The following table summarizes the maximum atomic spin moment, Fermi velocity and formation energy calculated for 6 crystals of space group I4mm, where every calculation used PBEsol in SIESTA.

```
crystal  max. spin moment of an atom (μB)  mean Fermi velocity (×10⁵ m/s)  formation energy (eV/atom)
AlCoRu                                1.4                           2.833                     −0.2563
ScVHg                                 0.7                           2.548                     −0.1868
LuVHg                                 2.8                           2.032                     −0.1609
FeCoPt                                2.8                           3.053                     −0.0609
CoNiPt                                1.8                           3.236                     −0.0325
FeCoPd                                2.9                           2.845                      0.0408
```

Across the table, the formation energy generally follows the maximum atomic spin moment: where the maximum atomic spin moment is larger, the formation energy is usually higher too. Not all pairs follow the trend. For LuVHg, the maximum atomic spin moment is larger than for CoNiPt (2.8 μB against 1.8 μB), while the formation energy of LuVHg (−0.1609 eV/atom) is lower than that of CoNiPt (−0.0325 eV/atom). The formation energy ranges from −0.2563 eV/atom for AlCoRu to 0.0408 eV/atom for FeCoPd.